The table lists the maximum gap near the Fermi level and distance to the site's neighbours of 12 point defects in crystals that contain silicon, calculated with r2SCAN in VASP 6.6.1.

| crystal | crystal structure | defect | max. gap near the Fermi level (eV) | mean distance to neighbours (Å) |
|---|---|---|---|---|
| BaSi6N8 | Imm2 | 6.25% C | 2.46 | 1.816 |
| SiGe2Sn3N8 | Pm | 11.1% V | 1.28 | 1.859 |
| Si5GeN8 | I-4 | 10% Al | 3.81 | 1.877 |
| SiN2 | Pa-3 | Se-doped, cell of 24 atoms | 2.65 | 1.986 |
| SiGeSn2O8 | Imm2 | 25% Bi | 0.57 | 2.148 |
| Hf2SiGeO8 | I-4 | Zr-doped, cell of 24 atoms | 4.97 | 2.210 |
| Si9Ge | R3m | Ga-doped, cell of 40 atoms | 0.54 | 2.387 |
| Si | diamond | 6.25% Al | 0.53 | 2.413 |
| SiGe3 | Cm | Al-doped, cell of 24 atoms | 0.44 | 2.439 |
| Si5Ge3 | Pm | Sb-doped, cell of 32 atoms | 0.49 | 2.595 |
| Si5Ge6Sn | Pm | Sb-doped, cell of 24 atoms | 0.28 | 2.609 |
| Ru4Si3Ge | R3 | Ga-doped, cell of 32 atoms | 0.24 | 2.737 |

The maximum gap near the Fermi level is largest for Zr-doped Hf2SiGeO8 and smallest for Ga-doped Ru4Si3Ge, at 4.97 eV and 0.24 eV respectively. A larger maximum gap near the Fermi level mostly goes with a smaller distance to the site's neighbours in these crystals. The trend does not hold for Zr-doped Hf2SiGeO8 relative to SiGe2Sn3N8 with 11.1% V: maximum gap near the Fermi level 4.97 eV against 1.28 eV, distance to the site's neighbours 2.210 Å against 1.859 Å. The crystal with the larger maximum gap near the Fermi level thus has the larger distance to the site's neighbours. Crystals that contain nitrogen (4 in the table) average 2.55 eV in maximum gap near the Fermi level, against 1.01 eV for the others.